GPAW calculations with HSE06@PBE gave the band gaps of the 7 crystals that contain zirconium in the table. Relaxation of the structures had been done earlier, with PBEsol. The mean atomic mass is given by the formula rather than calculated.

```
crystal    structure  mean atomic mass (u)  band gap (eV)
Zr3Hf3N8        R-3m                  65.8            1.9
ZrWO5           I4mm                  50.7            3.2
Sr2ZrSnO6       I4/m                  48.1            6.0
ZrHfSiO6          P2                  43.8            6.3
MgZr2O5         Cmcm                  35.8            6.4
ZrSi2GeO8         P1                  29.0            6.4
Li8ZrO6          R-3                  16.2            7.0
```

No crystal in the table exceeds Li8ZrO6 in band gap (7.0 eV), and none falls below Zr3Hf3N8 (1.9 eV). Sorting by band gap roughly reverses the order by mean atomic mass, with lower mean atomic masses mostly among crystals of larger band gap.